This table reports calculated maximum atomic spin moments for 11 crystals that contain oxygen. The calculations were made with r2SCAN in VASP. The structures used here had previously been relaxed with PBE+U. Unlike the other columns, the mean atomic mass was not calculated but derived from the formula of each crystal.

```
crystal      structure  mean atomic mass (u)  max. spin moment of an atom (μB)
Cr2Te2O9          Fdd2                  38.7                              1.23
Mg3CrO5         P4/nmm                  22.8                              1.88
MnPtO3             R-3                  59.6                              4.45
Sr2CrIrO6       P4/mmm                  51.5                              2.56
MnCo2B2O6         Pnnm                  26.4                              4.53
SrCr2SnO6         Amm2                  40.6                              2.64
Nb2Mn2CoO8        C2/c                  37.1                              4.46
K2Mn3GaO8         C2/m                  31.5                              3.79
LiCo11O17          R3m                  32.0                              2.94
CsMn3As5O19         Cm                  34.9                              2.91
Li2MgMn3O8        R-3m                  23.6                              2.94
```

No clear trend links the mean atomic masses in the table to the maximum atomic spin moments. Of the crystals in the table, 4 contain chromium. Their mean maximum atomic spin moment is 2.08 μB, compared with 3.72 μB for the remaining ones. The maximum atomic spin moment is largest for MnCo2B2O6 and smallest for Cr2Te2O9, with values of 4.53 μB and 1.23 μB.